### Table of density and volume per atom for crystals of two elements

I ran PBE calculations in VASP for 17 crystals of two elements, and the table collects their density and volume per atom. The mean atomic mass is not a calculated result. It follows from the formula.

```
crystal,structure,density (g/cm³),mean atomic mass (u),volume per atom (Å³)
AlN,Cc,3.5,20.5,9.77
NaAl2,P-6m2,2.1,25.7,20.52
Ca5O,I4/mmm,1.5,36.1,39.49
MoN2,CdI2 type,5.0,41.3,13.60
Sc3As,Immm,4.1,52.4,21.44
Rb2Na,cubic Laves,1.4,64.6,77.50
GaAs2,fluorite,5.6,73.2,21.52
Ge2Se,R3m,5.8,74.7,21.37
ZnSe3,Cu3Au type,6.2,75.6,20.28
In3S2,P6/mmm,4.9,81.7,27.69
In2S,P6mm,5.3,87.2,27.44
NbSb,P4/nmm,8.5,107.3,20.93
PtSe2,P-1,7.4,117.7,26.41
AgSb3,Cu3Au type,7.7,118.3,25.65
Ba7B,Fm-3m,3.0,121.5,68.08
Hf4Br,Cmmm,11.3,158.8,23.23
Ta4Ge,I4/m,14.8,159.3,17.86
```

As a rule, the higher the density, the higher the mean atomic mass, although the trend is not strict. One case against the trend: for Ge2Se the density is 5.8 g/cm³ and the mean atomic mass is 74.7 u, for Ba7B the density is 3.0 g/cm³ and the mean atomic mass is 121.5 u. The higher density here comes with the lower mean atomic mass. Ba7B is less dense than Ge2Se even though its atoms are heavier. The reason is that they take up more room, with a volume per atom of 68.08 Å³ against 21.37 Å³. Density is mean atomic mass over volume per atom, so the larger volume outweighs the extra mass. AlN and Rb2Na likewise do not fit. Of the two, AlN has the higher density, 3.5 g/cm³ as opposed to 1.4 g/cm³, yet I get a mean atomic mass of 20.5 u for AlN, which is lower than the 64.6 u of Rb2Na. Rb2Na has the heavier atoms and still the lower density. Density is the mean atomic mass over the volume per atom, and each atom of Rb2Na takes up more room, 77.50 Å³ compared with 9.77 Å³ for AlN. Of all entries, Ta4Ge has the highest density, at 14.8 g/cm³, and Rb2Na has the lowest, at 1.4 g/cm³.